**Calculated effective electron mass and minimum direct gap of crystals that contain tin**

This entry collects effective electron mass and minimum direct gap for 13 crystals that contain tin. The values come from rVV10 calculations carried out in the unnamed plane-wave code.

| crystal | structure | electron mass (mₑ) | minimum direct gap (eV) |
|---|---|---|---|
| CdSn3O4 | P4mm | 1.03 | 1.3 |
| SrSnO2 | P4mm | 0.73 | 1.5 |
| Ba2GeSnF8 | P4mm | 0.67 | 3.5 |
| NbSn2BiO6 | Pmm2 | 0.60 | 1.7 |
| TaSn2BiO6 | Pmm2 | 0.59 | 1.6 |
| PtSn3S8 | P-3m1 | 0.56 | 1.2 |
| ScGeSnSbSe5 | P3m1 | 0.55 | 0.7 |
| ZrSn3S8 | P-3m1 | 0.54 | 1.4 |
| SnF4 | C2/c | 0.48 | 2.8 |
| CaSnO2 | P4mm | 0.41 | 1.8 |
| CdSnO2 | P4mm | 0.41 | 1.2 |
| Ge3SnI8 | R-3m | 0.30 | 1.7 |
| SnPbO2 | Cmc2_1 | 0.28 | 1.6 |

CdSn3O4 has the largest effective electron mass in the table, at 1.03 mₑ, while SnPbO2 has the smallest, at 0.28 mₑ. No clear trend links the effective electron mass to the minimum direct gap among these crystals.